Computed density and volume per atom across crystals that contain lanthanum

Here we compare density and volume per atom for 12 crystals that contain lanthanum. The values come from calculations with PET-OMAD-S, run in UPET 0.3.1. One column is different. The mean atomic mass comes from the formula, not from the calculations.

```
crystal      structure  mean atomic mass (u)  density (g/cm³)  volume per atom (Å³)
LaYSc2O6         P-6m2                 41.37            4.848                 14.17
LaInO3            Pnma                 60.35            7.052                 14.21
LaY3N4            Cmmm                 57.71            6.278                 15.26
LaYAl4           F-43m                 55.96            4.487                 20.71
La3Mg3Ga2Tl        P-6                 92.61            6.041                 25.46
LaGe              Pnma                105.77            6.737                 26.07
K2LaCuCl6        Fm-3m                 49.34            2.952                 27.75
La2Se3           P-3m1                102.95            5.818                 29.38
CsKLaAgCl6       F-43m                 63.15            3.318                 31.60
LaI3             Fm-3m                129.90            6.325                 34.10
La4Bi3Sb         Pm-3m                163.04            7.635                 35.46
CaLa         CsCl type                 89.49            3.978                 37.36
```

- Of all the crystals here, CaLa has the largest volume per atom. Its value is 37.36 Å³. The smallest volume per atom is that of LaYSc2O6, 14.17 Å³.
- Crystals with a larger volume per atom mostly have a higher mean atomic mass as well. The trend is not strict.
- K2LaCuCl6 goes against this. Its volume per atom is larger than that of LaInO3, 27.75 Å³ against 14.21 Å³. Yet its mean atomic mass is lower: 49.34 u against 60.35 u.
- This is not the only exception. CsKLaAgCl6 has a larger volume per atom than LaGe, at 31.60 Å³ against 26.07 Å³. But the mean atomic mass of CsKLaAgCl6 is lower than that of LaGe: 63.15 u compared with 105.77 u.
- A mean volume per atom of 16.71 Å³ holds for the 3 crystals that contain yttrium. The remaining crystals average 29.04 Å³.